r2SCAN calculations performed in the unnamed plane-wave code provide the work function and density of states near the Fermi level of the 7 films with (100) faces collected here. The crystal structures used here had previously been relaxed with PBE.

| crystal | crystal structure | film | work function (eV) | DOS within 0.2 eV of the Fermi level (states/eV per atom) |
|---|---|---|---|---|
| V2SO3(100) | – | 9 Å, S at the surface | 6.230 | 0.28 |
| CoNiSiGe(100) | P2_1 | 4.6 Å | 4.736 | 0.59 |
| TiCo3Ir3Si3Ge2(100) | – | 14 Å, Ti at the surface | 3.923 | 0.45 |
| Mn4Al2PbSb(100) | – | 10 Å, Pb at the surface | 4.199 | 0.60 |
| WMoSi2Ge2(100) | Cmmm | 9.3 Å | 4.348 | 0.50 |
| Ni2PdPt(100) | – | 9 Å, Pd at the surface | 4.890 | 0.92 |
| Hf5C2N3(100) | R-3m | 11.2 Å | 4.830 | 0.29 |

No crystal in the table exceeds the work function of V2SO3(100) (6.230 eV), and none falls below that of TiCo3Ir3Si3Ge2(100) (3.923 eV). Within this set, the density of states near the Fermi level gives no useful indication of the work function. For the crystals that contain germanium, 3 in number, the work function averages 4.336 eV. The others average 5.037 eV.